**Computed lattice parameters a for crystals of space group P-4m2**

For 14 crystals of space group P-4m2 I ran PBEsol+D3(BJ) calculations in GPAW 26.7.0 to get the lattice parameters a. The values are in the table. The mean atomic mass is not a result of the calculations. It follows from the formula.

```
crystal	mean atomic mass (u)	a (Å)
KLiSnN2	38.55	3.67
GaAl3N4	25.84	3.12
GaBP2	35.62	3.46
Cd2SeS	83.96	4.16
GePbC2	75.96	3.43
GaInP2	61.62	3.97
GaInSb2	107.02	4.41
GaInAs2	83.60	4.12
MgCdTe2	97.98	4.52
CdHgS2	94.28	4.11
TlCuS2	83.01	3.92
GaSbP2	63.36	3.83
Zn2SeS	60.45	3.85
In2SbAs	106.58	4.40
```

The lattice parameter a and the mean atomic mass tend to rise together in this table, although a few rows break the pattern. Compare Zn2SeS and GePbC2. The lattice parameter a of Zn2SeS is larger (3.85 Å against 3.43 Å), and still its mean atomic mass is lower (60.45 u against 75.96 u). Mean lattice parameter a: 4.26 Å over the 3 crystals that contain cadmium, 3.83 Å over all others. Down the group (GaInP2 3.97 Å, GaInAs2 4.12 Å, GaInSb2 4.41 Å) the lattice parameter a climbs steadily, with no step going the other way.